**Calculated densities of states near the Fermi level across crystals of space group P6_3/mmc**

We run SIESTA with WC on 8 crystals of space group P6_3/mmc and report their calculated densities of states near the Fermi level in the table. We take the crystal structures as relaxed with PBEsol and do not relax them again. The column for mean atomic mass follows directly from each formula and involves no calculation of the crystal.

```
crystal  DOS within 0.2 eV of the Fermi level (states/eV per atom)  mean atomic mass (u)
Nb2GaC                                                        0.43                  66.9
Nb2InC                                                        0.44                  78.2
Nb2AlC                                                        0.40                  56.2
CrCoGe                                                        0.92                  61.2
Zr2HfC                                                        0.53                  93.2
CsTaTe3                                                       0.46                 139.3
CsZrBr3                                                       0.51                  92.8
Mn3Ga                                                         1.49                  58.6
```

The mean atomic mass does not follow the density of states near the Fermi level in any clear way here. Going down the group in Nb2AlC 0.40 states/eV per atom, Nb2GaC 0.43 states/eV per atom, Nb2InC 0.44 states/eV per atom, the density of states near the Fermi level increases every time. Splitting the table, we find a mean density of states near the Fermi level of 0.45 states/eV per atom for the 4 crystals that contain carbon and of 0.84 states/eV per atom for all others.